Below are the calculated volume per atom, density and minimum direct gap of 11 crystals of three elements. All values were obtained with PBE in VASP 6.6.1.

```
crystal          volume per atom (Å³)  density (g/cm³)  minimum direct gap (eV)
ZnTeO4 (P2/c)                  11.717            6.070                    0.927
B5P3N2 (Imm2)                   9.262            3.137                    0.742
AlInO3 (R-3)                   10.883            5.792                    2.610
MgCd3O4 (P3m1)                 15.871            5.566                    0.195
YScO3 (P2/m)                   12.621            4.785                    3.988
Hf3GeO8 (C2)                   27.900            3.651                    4.495
HfSn3O8 (Cmmm)                 12.660            7.243                    1.623
Pb3Te2Se (P3m1)                44.151            5.991                    1.037
Pb3SeS2 (Imm2)                 28.167            7.513                    0.479
Si2SnO6 (C222)                 16.558            3.018                    3.175
Mg3Zn5O8 (Amm2)                12.868            4.257                    1.689
```

The volume per atom and the density show no clear relation in this table. The density follows from the mean atomic mass and the volume per atom: mass in u divided by volume in Å³, times 1.6605, gives g/cm³.